Here we report the minimum direct gap and ionisation energy for 12 films with (110) faces that contain oxygen, all calculated with PBE using GPAW 26.7.0.

| crystal | crystal structure | film | minimum direct gap (eV) | ionisation energy (eV) |
|---|---|---|---|---|
| SnSiO4(110) | C222_1 | 15.8 Å | 2.69 | 8.2 |
| NbBO4(110) | I4_1/amd | 4.4 Å | 2.56 | 7.8 |
| CaV2O6(110) | C2/m | 6.9 Å | 2.85 | 7.4 |
| Al2O3(110) | C2/m | 5.7 Å | 3.92 | 7.2 |
| Ge2N2O(110) | Imm2 | 8.8 Å | 1.87 | 6.8 |
| Ta2O5(110) | Cmmm | 11.1 Å | 2.78 | 6.5 |
| TiO2(110) | I4_1/amd | 4.0 Å | 1.85 | 6.0 |
| CdO(110) | zinc blende | 3.6 Å | 1.06 | 5.7 |
| Ba2YTaO6(110) | Fm-3m | 6.0 Å | 2.17 | 5.0 |
| Mg2ZnCdO4(110) | P4mm | 8.9 Å | 1.67 | 4.9 |
| SnPbO2(110) | Imma | 3.9 Å | 1.62 | 4.7 |
| MgO(110) | rock salt | 10.5 Å | 2.00 | 4.7 |

The minimum direct gap ranges from 1.06 eV for CdO(110) to 3.92 eV for Al2O3(110). A higher ionisation energy generally goes with a larger minimum direct gap in this table. CdO(110) and MgO(110) run against this tendency: CdO(110) has the higher ionisation energy (5.7 eV against 4.7 eV), yet its minimum direct gap is smaller (1.06 eV against 2.00 eV). The tendency likewise fails for SnSiO4(110) and Al2O3(110). With 8.2 eV, the ionisation energy of SnSiO4(110) is higher than the 7.2 eV of Al2O3(110), while the minimum direct gap of SnSiO4(110) is smaller, at 2.69 eV against 3.92 eV.